Computed volume per atom, minimum optical phonon frequency and maximum zone-centre phonon frequency without LO shift across crystals of space group R3m that contain oxygen

This table contains 15 crystals of space group R3m that contain oxygen and their volume per atom, minimum optical phonon frequency and maximum zone-centre phonon frequency without LO shift, each calculated with PET-OMAD-S in UPET.

```
crystal,volume per atom (Å³),min. optical phonon at Γ (cm⁻¹),"max. phonon at Γ, no LO shift (cm⁻¹)"
NaMoSO,13.336,165,497.2
K2TiWO6,12.110,155,891.3
BaTiO3,12.780,164,512.5
Al2O3,9.125,223,860.8
BaSr2TiWO8,15.533,-73,973.9
MgZnO2,11.870,115,535.4
KBrO3,16.812,89,765.9
ScAlMgO4,10.764,138,706.0
ScZnAlO4,10.766,105,685.0
NbVCO,10.055,212,740.4
KNbO3,12.869,174,554.5
ZnCdO2,13.813,60,537.8
ScVNO,9.683,244,648.9
BaSr2TiCrO8,14.869,-107,955.4
RbBrO3,17.765,72,768.5
```

RbBrO3 shows the largest volume per atom, 17.765 Å³, while Al2O3 shows the smallest volume per atom, 9.125 Å³. The volume per atom is mostly smaller where the minimum optical phonon frequency is higher, though not in every case.

The tendency does not hold for NaMoSO and ScZnAlO4. The minimum optical phonon frequency of NaMoSO is higher, 165 cm⁻¹ against 105 cm⁻¹, but its volume per atom, 13.336 Å³, is larger than that of ScZnAlO4, 10.766 Å³. The mean volume per atom is 10.218 Å³ among the 3 crystals that contain aluminium and 13.458 Å³ among the others. In the table of phonon frequencies, a negative value represents an imaginary frequency, which indicates that the structure is not stable in this form.